The net spin moment per atom and degree of spin polarisation near the Fermi level of crystals of three elements

For 13 crystals of three elements I calculated the net spin moment per atom and degree of spin polarisation near the Fermi level with PBEsol, using FLEUR MaX-R8.1, and the following table sets out the results. One column differs from the others: the mean atomic mass is given by the formula, not by the calculations.

\begin{tabular}{lrrr}
\hline
crystal & mean atomic mass (u) & net moment per atom (μB) & degree of spin polarisation (\%) \\
\hline
V2FeRu (P4/mmm) & 65 & 0.30 & 44.35 \\
Mn2CoPd (P4/mmm) & 69 & 2.23 & 54.07 \\
ZrFeH2 (Cmmm) & 37 & 0.09 & 13.53 \\
DyLuFe4 (F-43m) & 93 & 0.11 & 71.60 \\
MnIrSb (half-Heusler) & 123 & 1.01 & 65.67 \\
VCr5Co4 (P4/mmm) & 55 & 1.08 & 54.16 \\
HfV3N4 (Cmmm) & 48 & 0.09 & 19.12 \\
GaCo3N (Pm-3m) & 52 & 0.47 & 19.87 \\
MgMnGe (P4/nmm) & 51 & 0.63 & 16.51 \\
TbYNi4 (F-43m) & 80 & 1.00 & 72.14 \\
VPd4Ge (P-6m2) & 92 & 0.28 & 38.12 \\
CaRh2O6 (P-31m) & 38 & 0.20 & 37.51 \\
Fe2CoPd (P-6m2) & 69 & 1.82 & 67.92 \\
\hline
\end{tabular}

If we sort the table by degree of spin polarisation near the Fermi level, ZrFeH2 comes at one end with 13.53 % and TbYNi4 at the other with 72.14 %. On the whole, crystals with a higher degree of spin polarisation near the Fermi level also have a higher mean atomic mass, though the rule is not strict. Compare VCr5Co4 and VPd4Ge. The degree of spin polarisation near the Fermi level is 54.16 % for VCr5Co4 and 38.12 % for VPd4Ge, the mean atomic mass 55 u and 92 u. Here the crystal with the higher degree of spin polarisation near the Fermi level has the lower mean atomic mass, contrary to the trend. Another exception I want to point out is TbYNi4 against MnIrSb: TbYNi4 has the higher degree of spin polarisation near the Fermi level (72.14 % versus 65.67 %), but its mean atomic mass of 80 u is lower than the 123 u of MnIrSb. VPd4Ge and CaRh2O6 have nearly the same degree of spin polarisation near the Fermi level (38.12 % and 37.51 %), but their mean atomic mass differs clearly: 92 u against 38 u.